Computed electron affinity, ionisation energy and minimum direct gap for films that contain phosphorus

This table gives calculated electron affinity, ionisation energy and minimum direct gap for 17 films that contain phosphorus. The calculations used r2SCAN and were run in VASP 6.6.1.

```
crystal            crystal structure    film  electron affinity (eV)  ionisation energy (eV)  minimum direct gap (eV)
K4HgP2(11-20)                   R-3m   5.6 Å                     1.3                     2.1                    0.808
SrCaCu2P2(11-20)               P-3m1   8.0 Å                     2.5                     3.4                    0.953
SrCaZn4P4(010)                  C2/m   8.0 Å                     2.6                     4.2                    1.697
Ga2InP3(10-10)                P6_3mc   3.4 Å                     3.3                     5.5                    2.267
AlIn2SbP2(010)                  Imm2   4.3 Å                     3.4                     4.7                    1.247
BeCdSn2P4(100)                   I-4   5.7 Å                     3.6                     4.8                    1.245
Al4GaP5(100)                    Imm2   3.9 Å                     3.6                     6.2                    2.654
AlIn2P3(010)                      Cc   7.0 Å                     3.7                     5.6                    1.882
Al2AsP(100)                   Pmn2_1   9.8 Å                     3.7                     5.9                    2.227
CaZn2P2(10-11)                 P-3m1  12.3 Å                     3.8                     5.0                    1.346
GaIn2P3(010)                    Imm2  18.2 Å                     3.9                     5.3                    1.414
Ga6Sb2AsP3(100)                   C2  12.3 Å                     4.0                     5.1                    1.104
Al4Sb2AsP(010)                    Cm   8.3 Å                     4.1                     5.4                    1.476
Al2Ga2AsP3(010)                   Cm   7.9 Å                     4.1                     5.7                    1.872
AlIn2As2P(010)                  Imm2   6.2 Å                     4.4                     5.3                    1.231
Ga5As2P3(100)                     C2   4.4 Å                     4.6                     4.9                    0.504
Ga5Sb2As2P(11-20)                R3m   6.2 Å                     4.7                     5.1                    0.568
```

The range of minimum direct gap runs from 0.504 eV for Ga5As2P3(100) up to 2.654 eV for Al4GaP5(100). Crystals with a larger minimum direct gap tend to have a higher ionisation energy as well. The tendency does not hold for SrCaZn4P4(010) and AlIn2As2P(010). With 1.697 eV, SrCaZn4P4(010) has a larger minimum direct gap than AlIn2As2P(010) (1.231 eV), while its ionisation energy, 4.2 eV, is lower than that of AlIn2As2P(010) (5.3 eV).